Calculated here with PET-OMAD-S in UPET 0.3.1: density and mean nearest-neighbour distance of 11 crystals that contain oxygen, one row per crystal. The mean atomic mass follows from the formula alone and is not an output of the runs.

```json
[
  {"crystal": "LiYO2", "structure": "P2_1/c", "density (g/cm³)": 4.17, "mean nearest-neighbour distance (Å)": 1.993, "mean atomic mass (u)": 31.96},
  {"crystal": "ZnWO4", "structure": "F-43m", "density (g/cm³)": 3.36, "mean nearest-neighbour distance (Å)": 1.800, "mean atomic mass (u)": 52.20},
  {"crystal": "CaCdS2O8", "structure": "Amm2", "density (g/cm³)": 3.85, "mean nearest-neighbour distance (Å)": 1.624, "mean atomic mass (u)": 28.72},
  {"crystal": "PbTiO3", "structure": "I4/mcm", "density (g/cm³)": 8.36, "mean nearest-neighbour distance (Å)": 2.110, "mean atomic mass (u)": 60.61},
  {"crystal": "ScNbPb2O6", "structure": "Amm2", "density (g/cm³)": 7.85, "mean nearest-neighbour distance (Å)": 2.033, "mean atomic mass (u)": 64.83},
  {"crystal": "NaTaO3", "structure": "P4/mbm", "density (g/cm³)": 7.02, "mean nearest-neighbour distance (Å)": 2.085, "mean atomic mass (u)": 50.39},
  {"crystal": "MoO3", "structure": "ReO3 type", "density (g/cm³)": 4.39, "mean nearest-neighbour distance (Å)": 1.896, "mean atomic mass (u)": 35.99},
  {"crystal": "Ba3W2O9", "structure": "R-3c", "density (g/cm³)": 7.51, "mean nearest-neighbour distance (Å)": 2.085, "mean atomic mass (u)": 65.98},
  {"crystal": "Na3ClO", "structure": "Pm-3m", "density (g/cm³)": 2.21, "mean nearest-neighbour distance (Å)": 2.430, "mean atomic mass (u)": 24.08},
  {"crystal": "TiSiO4", "structure": "Cmmm", "density (g/cm³)": 4.26, "mean nearest-neighbour distance (Å)": 1.823, "mean atomic mass (u)": 23.32},
  {"crystal": "MgZnO2", "structure": "I4_1/amd", "density (g/cm³)": 5.29, "mean nearest-neighbour distance (Å)": 2.104, "mean atomic mass (u)": 30.42}
]
```

Sorting by density roughly sorts by mean atomic mass as well, with a higher density usually meaning a higher mean atomic mass. Compared with ZnWO4, MgZnO2 has a higher density, 5.29 g/cm³ against 3.36 g/cm³, and nevertheless a lower mean atomic mass, 30.42 u against 52.20 u. Volume per atom explains it. At 25.770 Å³ for ZnWO4 against 9.544 Å³ for MgZnO2, the extra room outweighs the heavier atoms of ZnWO4, leaving it less dense. At the top of the range sits PbTiO3, with a density of 8.36 g/cm³. Na3ClO is at the bottom with 2.21 g/cm³.